**Crystals that contain antimony, formation energies**

For 18 crystals that contain antimony, the table gives the formation energies as calculated with PBE+D3(BJ) in Quantum ESPRESSO 7.5. The column of mean atomic mass is derived from the formula and is not a result of the calculations.

```
crystal	structure	formation energy (eV/atom)	mean atomic mass (u)
LiSbBr4	R-3m	-0.855	75
B2SbN	Cmm2	0.633	39
B4SbN3	Imm2	0.126	26
GaSbN2	P3m1	0.193	55
Sb10Se3	R-3m	-0.097	112
AuSbPF	P3m1	-0.289	92
AlB3SbN3	Pmm2	-0.130	28
GeSnBi3SbTe8	Cm	-0.194	140
InSbI3Cl3	P3	-0.904	90
BiSbTe3	R3m	-0.174	143
LaSbBr2N2	Pmm2	-0.624	75
Cu2SbBr	P3m1	0.045	82
Sb4SeS5	Cm	-0.333	73
AlB7Sb2N6	Pm	-0.477	27
Al3B3Sb2N4	P3m1	0.084	34
InSbSe3	R3m	-0.391	95
B6SbN5	Amm2	-0.287	21
B5SbN6	R32	-0.457	22
```

The formation energy ranges from −0.904 eV/atom for InSbI3Cl3 to 0.633 eV/atom for B2SbN. Between the mean atomic mass and the formation energy there is no clear relation in this data.